### A table of crystals that contain silver with their bulk modulus, Poisson's ratio and longitudinal speed of sound

Let us work through a set of 9 crystals that contain silver. Their bulk modulus, Poisson's ratio and longitudinal speed of sound were calculated with UPET at the PET-OMat-S level and are listed below.

```json
[
  {"crystal": "La2ZnAg (P4/mmm)", "bulk modulus (GPa)": 45, "Poisson's ratio": 0.2972, "longitudinal speed of sound (km/s)": 3.3},
  {"crystal": "ZrAg (R-3m)", "bulk modulus (GPa)": 84, "Poisson's ratio": 0.4013, "longitudinal speed of sound (km/s)": 3.6},
  {"crystal": "CuAgRh (P3m1)", "bulk modulus (GPa)": 147, "Poisson's ratio": 0.3365, "longitudinal speed of sound (km/s)": 4.6},
  {"crystal": "AlCu2Ag (P-6m2)", "bulk modulus (GPa)": 109, "Poisson's ratio": 0.3401, "longitudinal speed of sound (km/s)": 4.6},
  {"crystal": "AgMo (Cmmm)", "bulk modulus (GPa)": 163, "Poisson's ratio": 0.3723, "longitudinal speed of sound (km/s)": 4.6},
  {"crystal": "CrAgS2 (R3m)", "bulk modulus (GPa)": 74, "Poisson's ratio": 0.3314, "longitudinal speed of sound (km/s)": 4.7},
  {"crystal": "Co3Ag (Pmmm)", "bulk modulus (GPa)": 143, "Poisson's ratio": 0.3159, "longitudinal speed of sound (km/s)": 4.9},
  {"crystal": "Co2AgRh (P3m1)", "bulk modulus (GPa)": 160, "Poisson's ratio": 0.3219, "longitudinal speed of sound (km/s)": 4.9},
  {"crystal": "Ti2AlAg (I4/mmm)", "bulk modulus (GPa)": 107, "Poisson's ratio": 0.3450, "longitudinal speed of sound (km/s)": 5.2}
]
```

Comparing bulk modulus with Poisson's ratio, we find no clear relation between the two in this table. If we sort by Poisson's ratio, ZrAg comes out on top with 0.4013 and La2ZnAg ends up last with 0.2972.